## Table of minimum optical phonon frequency and density for crystals that contain lead

This table holds calculated minimum optical phonon frequency and density for 15 crystals that contain lead. The method is MACE-MPA-0, the program MACE 0.3.16.

| crystal | structure | min. optical phonon at Γ (cm⁻¹) | density (g/cm³) |
|---|---|---|---|
| Mn2AlGaPb2 | P4mm | 50 | 8.6 |
| HfTi2Pb3O9 | P4mm | 14 | 8.0 |
| NbPb2BiO6 | Pmm2 | −118 | 7.5 |
| SrTiSnPbO6 | Pmmm | −227 | 7.1 |
| ZrPbSeO2 | P4/mmm | −142 | 6.9 |
| LaVPb2O6 | Pmm2 | −253 | 6.7 |
| Sr2GePbO6 | P4/mmm | −174 | 6.6 |
| Ge3Pb | P-6m2 | 24 | 6.4 |
| Ge4Pb | I-4m2 | 35 | 6.2 |
| CaZr2PbO6 | I-42m | −132 | 6.2 |
| MgZr2PbO6 | P4/mmm | −213 | 5.8 |
| Sc2SnPbO6 | P4/mmm | −286 | 5.7 |
| CaTi2PbO6 | I4mm | −50 | 5.4 |
| Cd5PbSe4S2 | Cm | 11 | 5.2 |
| KPbAs | P6_3/mmc | −51 | 5.0 |

The minimum optical phonon frequency does not follow the density in any clear way here. Mn2AlGaPb2 has the highest density, 8.6 g/cm³, and KPbAs the lowest, 5.0 g/cm³. The table lists imaginary phonon frequencies as negative numbers, and any such value shows that the structure is unstable in this form. Calculations of this kind do not show whether all these crystals can be made. Some exist only on paper.